We compute the volume per atom and density of 10 crystals of space group Cm with LDA, using CP2K, and collect the results in the table below. We obtain the mean atomic mass from the chemical formula, not from the calculations.

| crystal | mean atomic mass (u) | volume per atom (Å³) | density (g/cm³) |
|---|---|---|---|
| Si5GeSnC5 | 32.65 | 12.3 | 4.41 |
| Si5Ge6Pb | 65.28 | 21.8 | 4.98 |
| BiSb3Te6 | 133.99 | 31.4 | 7.08 |
| MgCdTe2 | 97.98 | 33.3 | 4.88 |
| GaB5P2N4 | 20.15 | 12.3 | 2.73 |
| InTlN2 | 86.80 | 16.2 | 8.89 |
| ScAl3N4 | 22.74 | 11.0 | 3.42 |
| YAl2Ga2InSb6 | 93.97 | 30.6 | 5.09 |
| In3BiTe5Se | 127.04 | 29.3 | 7.20 |
| Hg4SeS3 | 122.19 | 25.6 | 7.93 |

The mean atomic mass and the volume per atom follow a common trend: where the mean atomic mass is higher, the volume per atom is usually larger too. Compared with MgCdTe2, In3BiTe5Se has a higher mean atomic mass (127.04 u against 97.98 u), yet a smaller volume per atom (29.3 Å³ against 33.3 Å³), contrary to the trend. Another exception involves YAl2Ga2InSb6 and Hg4SeS3. Here Hg4SeS3 shows the higher mean atomic mass, 122.19 u against 93.97 u, and nevertheless a smaller volume per atom, 25.6 Å³ against 30.6 Å³ for YAl2Ga2InSb6.

Volumes from LDA tend to be slightly smaller than measured ones, which makes the densities slightly too high.